Crystals that contain nickel, transverse speed of sound, volume per atom and elastic constant C33

For 12 crystals that contain nickel I computed the transverse speed of sound, volume per atom and elastic constant C33 using rigid-ion Morse as implemented in LAMMPS 22 Jul 2025. The values are collected below.

```
crystal     structure  transverse speed of sound (km/s)  volume per atom (Å³)  C33 (GPa)
Mg4Zn3NiO8       P3m1                               2.8                 11.87     141.54
Zr2CoNiO6          R3                               3.3                 11.87     214.69
ZrTiCoNiO6         R3                               3.6                 11.15     227.96
ZrNiO3            R-3                               3.4                 11.75     229.23
ZrTiNi2O6          R3                               3.7                 11.05     242.78
Mn2NiO3         P-3m1                               3.9                 10.31     264.53
MgTi2NiO6          R3                               4.3                 10.48     277.72
Ti2ZnNiO6          R3                               3.9                 10.38     282.56
Co2Ni3O5         R-3m                               4.0                  9.33     328.79
MgNi2O3         P-3m1                               4.4                  9.30     334.88
NiO              R-3m                               4.1                  9.19     349.02
Zn2Ni3O5         R-3m                               4.0                  9.14     351.59
```

There is a tendency for the elastic constant C33 to be lower in crystals whose volume per atom is larger, but it does not hold for every pair. An exception I find is ZrNiO3, whose volume per atom (11.75 Å³) is larger than that of ZrTiCoNiO6 (11.15 Å³) while its elastic constant C33 (229.23 GPa) is higher than that of ZrTiCoNiO6 (227.96 GPa). I get a mean volume per atom of 11.46 Å³ for the 4 crystals that contain zirconium and 10.00 Å³ for the remaining ones.